**Results for crystals of space group P31m, effective electron mass and effective hole mass**

What follows is a table of effective electron mass and effective hole mass for 15 crystals of space group P31m, computed with PBE in Quantum ESPRESSO.

```
crystal     electron mass (mₑ)  hole mass (mₑ)
Cd6Te5Se                  0.05            0.16
Cd6TeSe2S3                0.08            0.20
AlGa2In3P6                0.11            0.22
Ga6AsN5                   0.11            0.31
B6Sb3AsP2                 0.34            0.32
AlIn3B2N6                 0.15            0.35
Al2In3BN6                 0.14            0.36
AlB5P5N                   0.34            0.38
Sc5AlN6                   0.48            0.39
B6P5N                     0.34            0.39
MgZn3Cd2O6                0.14            0.44
AlGa5N6                   0.19            0.46
ScAl2In3N6                0.19            0.54
Zn5BeO6                   0.22            0.69
Hf2TiSi3C6                0.36            0.93
```

Mostly, the crystals with a larger effective hole mass also show a larger effective electron mass. Compare MgZn3Cd2O6 with B6Sb3AsP2: MgZn3Cd2O6 has the larger effective hole mass, 0.44 mₑ against 0.32 mₑ, while its effective electron mass of 0.14 mₑ is smaller than the 0.34 mₑ of B6Sb3AsP2. For Cd6Te5Se the effective electron mass is 0.05 mₑ, the smallest in the set, whereas Sc5AlN6 reaches 0.48 mₑ, the largest.